The volume per atom, density and band gap of crystals that contain oxygen

We report the calculated volume per atom, density and band gap of 12 crystals that contain oxygen. All values come from HISS runs in the unnamed plane-wave code.

```
crystal                    volume per atom (Å³)  density (g/cm³)  band gap (eV)
WO2 (rutile)                             10.760            11.10           0.00
SrRu2O6 (P-31m)                          13.313             5.35           0.00
SrCuO2 (P4/mmm)                          13.014             5.84           0.00
Ti4C3O (Cmmm)                             9.757             5.18           0.00
VSnO2 (R-3m)                             13.451             6.22           0.00
WO3 (P4/ncc)                             13.509             7.12           2.66
SrGeO3 (cubic perovskite)                10.747             6.44           3.39
Y2NiO4 (I4/mmm)                          11.792             6.04           3.43
TiO2 (P4_2/mnm)                          10.166             4.35           4.20
Ta2O5 (Cmmm)                             13.589             7.71           4.48
NiO (R-3m)                                9.022             6.87           5.76
Y2O3 (P-3m1)                             13.371             5.61           6.56
```

The density and the band gap show no clear relation in this table.